This table collects calculated mean nearest-neighbour distance, density and formation energy for 12 crystals that contain niobium, obtained with PBE as implemented in CP2K. No calculation is needed for the mean atomic mass, which is determined by the formula. As calculated with PBE, volumes are usually slightly above measured values, so the densities are slightly low.

| crystal | mean nearest-neighbour distance (Å) | density (g/cm³) | formation energy (eV/atom) | mean atomic mass (u) |
|---|---|---|---|---|
| NbVO4 (P-42_1m) | 1.98 | 5.2 | -2.505 | 34.6 |
| NaNbO3 (R3c) | 2.01 | 4.3 | -2.485 | 32.8 |
| Nb2CoO6 (P4_2/mnm) | 2.01 | 5.4 | -2.203 | 37.9 |
| Zr2NbSnO8 (P-4m2) | 2.06 | 6.1 | -2.607 | 43.5 |
| TaNbC2 (R3m) | 2.08 | 8.8 | -0.120 | 74.5 |
| Ta2Nb4N3 (C2/m) | 2.15 | 10.6 | -1.002 | 86.2 |
| NbSi5Ge3C3 (P3m1) | 2.18 | 4.5 | 0.160 | 40.6 |
| ZrHf2NbPb4O12 (I4/mmm) | 2.22 | 9.1 | -2.399 | 78.1 |
| NbVPC (P-6m2) | 2.23 | 6.2 | -0.778 | 46.7 |
| NbWSi4 (P4/mmm) | 2.65 | 7.6 | -0.418 | 64.8 |
| NbAl2Ni (I-4m2) | 2.69 | 5.8 | -0.279 | 51.4 |
| TaNb3Sb2As2 (Pmm2) | 2.70 | 8.9 | -0.310 | 106.6 |

Among these crystals, the largest mean nearest-neighbour distance belongs to TaNb3Sb2As2, at 2.70 Å, and the smallest to NbVO4, at 1.98 Å. There is a tendency for the mean nearest-neighbour distance to be larger where the mean atomic mass is higher. One case against the tendency: Ta2Nb4N3, with a higher mean atomic mass than NbAl2Ni (86.2 u against 51.4 u), has a mean nearest-neighbour distance of 2.15 Å, which is smaller than the 2.69 Å of NbAl2Ni.